Point defects in crystals that contain germanium, with calculated change in volume per atom and distance to the site's neighbours

This page collects calculated values of change in volume per atom and distance to the site's neighbours for 9 point defects in crystals that contain germanium. All calculations were carried out in GPAW with PBE.

```json
[
  {"crystal": "Si3Ge5Sn2", "crystal structure": "R3m", "defect": "B-doped, cell of 30 atoms", "change in volume (%)": -3.2, "mean distance to neighbours (Å)": 2.193},
  {"crystal": "LaCrGe3", "crystal structure": "P6_3/mmc", "defect": "25% Mn", "change in volume (%)": -0.7, "mean distance to neighbours (Å)": 2.485},
  {"crystal": "SiGe2Pb", "crystal structure": "P-4m2", "defect": "12.5% Ga", "change in volume (%)": -2.1, "mean distance to neighbours (Å)": 2.501},
  {"crystal": "HfGe", "crystal structure": "P-3m1", "defect": "25% As", "change in volume (%)": 0.3, "mean distance to neighbours (Å)": 2.553},
  {"crystal": "SiGe2Sn", "crystal structure": "I-42d", "defect": "As-doped, cell of 32 atoms", "change in volume (%)": 1.0, "mean distance to neighbours (Å)": 2.605},
  {"crystal": "CoGe", "crystal structure": "P2_13", "defect": "Al-doped, cell of 32 atoms", "change in volume (%)": -0.3, "mean distance to neighbours (Å)": 2.659},
  {"crystal": "Ge", "crystal structure": "P6_3/mmc", "defect": "12.5% In", "change in volume (%)": 5.4, "mean distance to neighbours (Å)": 2.678},
  {"crystal": "Ge11Sn", "crystal structure": "P3m1", "defect": "Bi-doped, cell of 48 atoms", "change in volume (%)": 2.0, "mean distance to neighbours (Å)": 2.752},
  {"crystal": "NbGe2", "crystal structure": "P6_222", "defect": "11.1% Ta", "change in volume (%)": 0.0, "mean distance to neighbours (Å)": 2.814}
]
```

There is a general tendency for the distance to the site's neighbours to increase along with the change in volume per atom, with some departures from it. One departure concerns HfGe with 25% As and Al-doped CoGe. The change in volume per atom is 0.3 % for HfGe with 25% As and −0.3 % for Al-doped CoGe, while the distance to the site's neighbours is 2.553 Å and 2.659 Å respectively, so the distance to the site's neighbours of HfGe with 25% As is smaller despite the larger change in volume per atom.

The change in volume per atom is largest for Ge with 12.5% In and smallest for B-doped Si3Ge5Sn2, with values of 5.4 % and −3.2 % respectively. A mean change in volume per atom of −1.4 % is found for the 3 crystals that contain silicon, against 1.1 % for all other entries.